## Shear modulus and birefringence for a set of crystals that contain zinc

The table below lists the shear modulus and birefringence of 9 crystals that contain zinc, calculated with PBEsol in the unnamed code.

| crystal | structure | shear modulus (GPa) | birefringence, extraordinary less ordinary index |
|---|---|---|---|
| Mg3ZnC4N8 | R-3m | 27.4 | 0.628 |
| Zn2SeS | R3m | 31.5 | 0.008 |
| Zn4BeSe5 | I-4 | 32.7 | 0.003 |
| HfZn2SiO6 | R3 | 105.9 | -0.034 |
| La2ZnSiO6 | R-3 | 56.5 | -0.039 |
| Zn3Be2SeS4 | I-4m2 | 42.4 | 0.017 |
| KZnF3 | cubic perovskite | 36.5 | 0.000 |
| Zr2TiZn3N6 | P31m | 80.4 | -0.377 |
| ZnS | R3m | 34.3 | 0.011 |

Shear modulus and birefringence tend to move in opposite directions here, with some exceptions. One exception: Zn3Be2SeS4 has the higher shear modulus (42.4 GPa against 32.7 GPa for Zn4BeSe5), yet its birefringence (0.017) is higher than that of Zn4BeSe5 (0.003). Of all entries, HfZn2SiO6 has the highest shear modulus at 105.9 GPa, while Mg3ZnC4N8 has the lowest at 27.4 GPa.

These results say nothing about whether each crystal can be made. Several of the candidates exist only on paper.